### Computed densities of states near the Fermi level of crystals that contain sulfur

For 11 crystals that contain sulfur I calculated the densities of states near the Fermi level with revPBE, running the calculations in PySCF. The results are in the table that follows. The crystal structures used here had already been relaxed with PBE+D3(BJ). I did not calculate the mean atomic mass. It comes directly from the chemical formula.

```
crystal    structure  DOS within 0.2 eV of the Fermi level (states/eV per atom)  mean atomic mass (u)
ReWTe2S2       P-6m2                                                      0.327                 114.9
ReMoTe2S2      P-6m2                                                      0.338                 100.2
MoS2            R-3m                                                      0.362                  53.4
MoS2       CdI2 type                                                      0.390                  53.4
SnSeS          P-6m2                                                      0.412                  76.6
NbFeS4         P-6m2                                                      0.631                  46.2
NbCoS4         P-6m2                                                      0.745                  46.7
ReSeS          P-6m2                                                      0.851                  99.1
NbS2        P6_3/mmc                                                      0.857                  52.3
NbSeS          P-6m2                                                      0.879                  68.0
TaReTe2S2      P-6m2                                                      1.042                 114.4
```

The density of states near the Fermi level ranges from 0.327 states/eV per atom for ReWTe2S2 to 1.042 states/eV per atom for TaReTe2S2. If I sort the crystals by mean atomic mass, the densities of states near the Fermi level show no clear pattern along the list.

ReWTe2S2 and TaReTe2S2 have nearly the same mean atomic mass, 114.9 u and 114.4 u, but clearly different densities of states near the Fermi level: 0.327 states/eV per atom and 1.042 states/eV per atom. The 3 crystals that contain molybdenum have a mean density of states near the Fermi level of 0.363 states/eV per atom, the others one of 0.718 states/eV per atom.